**On the density of states near the Fermi level, surface energy and work function of films with (100) faces**

For 14 films with (100) faces, the density of states near the Fermi level, surface energy and work function were calculated in VASP 6.6.1 with PBEsol, and the table collects the results.

```json
[
  {"crystal": "Hf5TiC6(100)", "crystal structure": "C2/m", "film": "14.5 Å", "DOS within 0.2 eV of the Fermi level (states/eV per atom)": 0.26, "surface energy (J/m²)": 3.857, "work function (eV)": 3.61},
  {"crystal": "ZrTa2C3(100)", "crystal structure": "P2_1/m", "film": "11.1 Å", "DOS within 0.2 eV of the Fermi level (states/eV per atom)": 0.32, "surface energy (J/m²)": 3.454, "work function (eV)": 3.53},
  {"crystal": "TiSi(100)", "crystal structure": "Pnma", "film": "16.1 Å", "DOS within 0.2 eV of the Fermi level (states/eV per atom)": 0.51, "surface energy (J/m²)": 2.605, "work function (eV)": 2.97},
  {"crystal": "CoNiSi(100)", "crystal structure": "Pnma", "film": "9.8 Å", "DOS within 0.2 eV of the Fermi level (states/eV per atom)": 0.93, "surface energy (J/m²)": 2.586, "work function (eV)": 4.44},
  {"crystal": "Sc3CoC4(100)", "crystal structure": "Immm", "film": "8.5 Å", "DOS within 0.2 eV of the Fermi level (states/eV per atom)": 0.60, "surface energy (J/m²)": 2.422, "work function (eV)": 3.92},
  {"crystal": "AlB2PN2(100)", "crystal structure": "Imm2", "film": "3.8 Å", "DOS within 0.2 eV of the Fermi level (states/eV per atom)": 0.38, "surface energy (J/m²)": 2.345, "work function (eV)": 5.30},
  {"crystal": "ZrAg(100)", "crystal structure": "P4/nmm", "film": "6.9 Å", "DOS within 0.2 eV of the Fermi level (states/eV per atom)": 0.94, "surface energy (J/m²)": 1.828, "work function (eV)": 3.57},
  {"crystal": "Si2GeC(100)", "crystal structure": "Pmn2_1", "film": "5.0 Å", "DOS within 0.2 eV of the Fermi level (states/eV per atom)": 0.44, "surface energy (J/m²)": 1.408, "work function (eV)": 4.85},
  {"crystal": "LaPd2Ge2(100)", "crystal structure": "I4/mmm", "film": "8.7 Å", "DOS within 0.2 eV of the Fermi level (states/eV per atom)": 0.63, "surface energy (J/m²)": 1.320, "work function (eV)": 4.02},
  {"crystal": "MoAs2(100)", "crystal structure": "I4/mmm", "film": "8.4 Å", "DOS within 0.2 eV of the Fermi level (states/eV per atom)": 0.78, "surface energy (J/m²)": 1.102, "work function (eV)": 4.45},
  {"crystal": "AlGa(100)", "crystal structure": "Cmmm", "film": "10.1 Å", "DOS within 0.2 eV of the Fermi level (states/eV per atom)": 0.41, "surface energy (J/m²)": 0.821, "work function (eV)": 4.33},
  {"crystal": "TiNbO4(100)", "crystal structure": "Cmmm", "film": "6.6 Å", "DOS within 0.2 eV of the Fermi level (states/eV per atom)": 0.46, "surface energy (J/m²)": 0.646, "work function (eV)": 4.72},
  {"crystal": "CsMnP(100)", "crystal structure": "P4/nmm", "film": "3.8 Å", "DOS within 0.2 eV of the Fermi level (states/eV per atom)": 0.69, "surface energy (J/m²)": 0.646, "work function (eV)": 2.91},
  {"crystal": "Tl2SnPbTe4(100)", "crystal structure": "C2/m", "film": "14.8 Å", "DOS within 0.2 eV of the Fermi level (states/eV per atom)": 0.35, "surface energy (J/m²)": 0.293, "work function (eV)": 4.16}
]
```

Across the table, the surface energy gave no clear indication of the density of states near the Fermi level. TiSi(100) and CoNiSi(100) had nearly the same surface energy, 2.605 J/m² and 2.586 J/m², but clearly different density of states near the Fermi level: 0.51 states/eV per atom against 0.93 states/eV per atom.

For density of states near the Fermi level, the extremes were ZrAg(100) at 0.94 states/eV per atom and Hf5TiC6(100) at 0.26 states/eV per atom. For the crystals that contain carbon, 4 in all, the mean density of states near the Fermi level came to 0.41 states/eV per atom. The others averaged 0.61 states/eV per atom.